Density of states near the Fermi level and work function for a set of films that contain tantalum

This table holds the density of states near the Fermi level and work function of 6 films that contain tantalum. All values were computed in VASP 6.6.1 at the PBEsol level.

```json
[
  {"crystal": "TaC(110)", "crystal structure": "rock salt", "film": "4.7 Å", "DOS within 0.2 eV of the Fermi level (states/eV per atom)": 0.7, "work function (eV)": 4.3},
  {"crystal": "TaVP2(100)", "crystal structure": "Imm2", "film": "8.0 Å", "DOS within 0.2 eV of the Fermi level (states/eV per atom)": 0.8, "work function (eV)": 4.8},
  {"crystal": "TaMo3N4(010)", "crystal structure": "C2/m", "film": "5.7 Å", "DOS within 0.2 eV of the Fermi level (states/eV per atom)": 0.5, "work function (eV)": 3.9},
  {"crystal": "TaNbC2(100)", "crystal structure": "C2/m", "film": "15.7 Å", "DOS within 0.2 eV of the Fermi level (states/eV per atom)": 0.4, "work function (eV)": 4.0},
  {"crystal": "TaN(10-10)", "crystal structure": "P-62m", "film": "6.0 Å", "DOS within 0.2 eV of the Fermi level (states/eV per atom)": 0.5, "work function (eV)": 3.7},
  {"crystal": "TaCo3(111)", "crystal structure": "Cu3Au type", "film": "6.2 Å", "DOS within 0.2 eV of the Fermi level (states/eV per atom)": 1.8, "work function (eV)": 5.0}
]
```

The work function is largest for TaCo3(111) (5.0 eV) and smallest for TaN(10-10) (3.7 eV). As a tendency, the crystals with the larger work functions are also those with the higher densities of states near the Fermi level, with some exceptions. One case against the tendency: TaNbC2(100) has a work function of 4.0 eV and TaN(10-10) one of 3.7 eV, but the density of states near the Fermi level of TaNbC2(100) (0.4 states/eV per atom) is lower than that of TaN(10-10) (0.5 states/eV per atom).